A table of crystals of three elements with their density and volume per atom

For 10 crystals of three elements, the table gives the density and volume per atom. These are calculated values, obtained with SCAN in VASP. The mean atomic mass is fixed by the composition, so it is given here without any calculation.

| crystal | structure | density (g/cm³) | volume per atom (Å³) | mean atomic mass (u) |
|---|---|---|---|---|
| SrTiO3 | cubic perovskite | 5.1 | 11.9 | 36.7 |
| LaTiO3 | cubic perovskite | 6.4 | 12.2 | 47.0 |
| NaInF4 | R-3m | 4.7 | 12.5 | 35.6 |
| SiH2Se | P4/mmm | 3.4 | 13.4 | 27.3 |
| GaIn5N6 | P-4m2 | 6.8 | 14.8 | 60.7 |
| GeSn2N4 | P2_1/m | 5.7 | 15.3 | 52.3 |
| BaSnN3 | cubic perovskite | 6.4 | 15.4 | 59.6 |
| AgAu2N | P4/mmm | 11.1 | 19.3 | 129.0 |
| GaInAs2 | P-4m2 | 5.5 | 25.5 | 83.6 |
| Sc2CdS4 | I-4 | 3.0 | 26.5 | 47.2 |

The volume per atom is largest for Sc2CdS4, at 26.5 Å³, and smallest for SrTiO3, at 11.9 Å³. On the whole, the mean atomic mass is higher where the volume per atom is larger, although this is a tendency and not a strict rule. One exception: Sc2CdS4 has a larger volume per atom than GaIn5N6 (26.5 Å³ against 14.8 Å³), while its mean atomic mass is lower (47.2 u against 60.7 u). Compare also SiH2Se with SrTiO3: with 13.4 Å³ against 11.9 Å³, the volume per atom of SiH2Se is larger, and still the mean atomic mass of SiH2Se is lower, at 27.3 u against 36.7 u for SrTiO3.